Point defects in crystals that contain nitrogen: maximum shift of a host atom and maximum atomic spin moment

Listed below are 9 point defects in crystals that contain nitrogen with their maximum shift of a host atom and maximum atomic spin moment. The values were calculated in GPAW at the PBEsol level.

```
crystal,crystal structure,defect,max. shift of a host atom (Å),max. spin moment of an atom (μB)
Zr3Si3N8,R3,"N vacancy (next to 1 Si), cell of 27 atoms",0.518,0.2
AlBN2,R3m,"N vacancy (next to 1 B), cell of 27 atoms",0.517,0.1
Al2B3N5,C2,"N vacancy (site 1 of 3), cell of 29 atoms",0.415,0.1
Al5InN6,R3,"Al vacancy (site 1 of 3), cell of 23 atoms",0.370,0.3
SiGe5N8,Pm,"N vacancy (site 2 of 8), cell of 27 atoms",0.324,0.1
Ge3N4,I-43d,"N vacancy, cell of 27 atoms",0.142,0.1
BN,wurtzite,"N vacancy, cell of 35 atoms",0.091,0.1
HfGe2N4,R3m,"Hf vacancy (6-fold site), cell of 27 atoms",0.090,0.2
Si3N4,P31c,"N vacancy (site 2 of 4), cell of 27 atoms",0.086,0.1
```

The maximum shift of a host atom ranged from 0.086 Å for the N vacancy in Si3N4 to 0.518 Å for the N vacancy in Zr3Si3N8. The maximum shifts of a host atom did not follow the maximum atomic spin moments in any clear way.